Ionisation energy and minimum direct gap of films with (001) faces

Here we look at 7 films with (001) faces. Their ionisation energy and minimum direct gap were calculated with HSE06 in VASP 6.6.1 and are given in the table. The crystal structures had been relaxed with PBE before these calculations.

| crystal | crystal structure | film | ionisation energy (eV) | minimum direct gap (eV) |
|---|---|---|---|---|
| Ge(001) | diamond | 13.0 Å, H-capped | 4.994 | 1.41 |
| PbS(001) | rock salt | 12.0 Å | 4.898 | 1.95 |
| SnO2(001) | rutile | 4.9 Å | 7.408 | 2.09 |
| GaN(001) | rock salt | 10.7 Å | 5.303 | 2.69 |
| CsGaS2(001) | C2/c | 5.5 Å | 5.666 | 3.81 |
| TiO2(001) | Pnma | 9.1 Å | 7.581 | 4.09 |
| HfTiO4(001) | P2/c | 5.1 Å | 7.144 | 4.46 |

The minimum direct gap and the ionisation energy mostly rise together here. Not every pair fits. CsGaS2(001) has a minimum direct gap of 3.81 eV and SnO2(001) one of 2.09 eV, so the minimum direct gap of CsGaS2(001) is larger, but the ionisation energy of CsGaS2(001) is lower: 5.666 eV, compared with 7.408 eV for SnO2(001).

The 3 crystals that contain oxygen have a mean ionisation energy of 7.378 eV, the others one of 5.215 eV. The highest ionisation energy belongs to TiO2(001) (7.581 eV). The lowest ionisation energy belongs to PbS(001) (4.898 eV).